Crystals of three elements and their calculated minimum optical phonon frequency, bulk modulus and formation energy

We list 11 crystals of three elements in the table below. Each row shows the minimum optical phonon frequency, bulk modulus and formation energy of one crystal. These values were computed with MACE-MPA-0 in MACE.

| crystal | structure | min. optical phonon at Γ (cm⁻¹) | bulk modulus (GPa) | formation energy (eV/atom) |
|---|---|---|---|---|
| Co3Ni3Cu2 | P4mm | 136.0 | 181.89 | 0.0815 |
| AlCo2Ni | P-6m2 | 105.9 | 174.54 | -0.0697 |
| Mn2FeNi9 | Cmmm | 112.5 | 198.56 | -0.1205 |
| Si4GeC5 | I-4 | 259.3 | 206.32 | -0.1446 |
| Ti2Al3Co | P4mm | 124.9 | 132.89 | -0.3280 |
| VCo4Si10 | I4/mmm | 96.8 | 156.15 | -0.3861 |
| VWSi4 | C2/m | 163.9 | 239.27 | -0.3927 |
| TiAl8Ir3 | Cmmm | 46.8 | 134.28 | -0.4861 |
| GdAuSb2 | P4/nmm | 46.7 | 70.66 | -0.6779 |
| ZnGeCl6 | R-3 | 49.0 | 19.73 | -0.8845 |
| AlInO3 | Imma | 40.8 | 178.75 | -2.3608 |

Crystals with a higher formation energy mostly have a higher minimum optical phonon frequency as well. AlCo2Ni and VWSi4 go against this tendency. The formation energy of AlCo2Ni is higher, at -0.0697 eV/atom against -0.3927 eV/atom. Yet its minimum optical phonon frequency is lower, at 105.9 cm⁻¹ against 163.9 cm⁻¹.

Co3Ni3Cu2 and Si4GeC5 form another exception. Co3Ni3Cu2 has the higher formation energy, at 0.0815 eV/atom against -0.1446 eV/atom. Yet its minimum optical phonon frequency is lower, at 136.0 cm⁻¹ against 259.3 cm⁻¹. Of the crystals in the table, 3 contain silicon. For these, the minimum optical phonon frequency averages 173.3 cm⁻¹. For the rest, it averages 82.8 cm⁻¹. No crystal in the table has a minimum optical phonon frequency above that of Si4GeC5, which is 259.3 cm⁻¹. None has a minimum optical phonon frequency below that of AlInO3, which is 40.8 cm⁻¹.